# Work function, surface energy and band gap calculated for films that contain cadmium

For 10 films that contain cadmium we calculated the work function, surface energy and band gap with PBE, using VASP. The results are collected in the table below.

| crystal | crystal structure | film | work function (eV) | surface energy (J/m²) | band gap (eV) |
|---|---|---|---|---|---|
| Ba4CdHgSn2(10-10) | R-3m | 5.2 Å | 2.34 | 0.48 | 0.0 |
| CdO(110) | rock salt | 20.3 Å | 4.95 | 1.14 | 0.0 |
| MgCd2O3(10-10) | P-3m1 | 11.2 Å | 5.08 | 1.62 | 0.0 |
| Mg2Cd(001) | Cmcm | 7.6 Å | 3.85 | 0.55 | 0.0 |
| CdAg2(001) | Immm | 18.0 Å | 4.05 | 0.83 | 0.0 |
| ZnCd(11-20) | WC type | 7.3 Å | 4.00 | 0.43 | 0.0 |
| CdCo2Si(110) | P4/mmm | 5.9 Å | 4.44 | 1.53 | 0.0 |
| Al2Cd(100) | I4/mmm | 7.6 Å | 4.02 | 0.67 | 0.0 |
| Mg4CdAg5(110) | P4/mmm | 4.8 Å | 3.83 | 0.73 | 0.0 |
| ZrCdCu2(110) | Heusler | 9.1 Å | 4.04 | 1.48 | 0.0 |

- The surface energy and the work function broadly increase together across the table.
- The comparison of Mg4CdAg5(110) with ZnCd(11-20) runs counter to this trend. Although Mg4CdAg5(110) has the higher surface energy of the two (0.73 J/m² against 0.43 J/m²), its work function is smaller (3.83 eV against 4.00 eV).
- The highest surface energy in the table is that of MgCd2O3(10-10) (1.62 J/m²), and the lowest is that of ZnCd(11-20) (0.43 J/m²).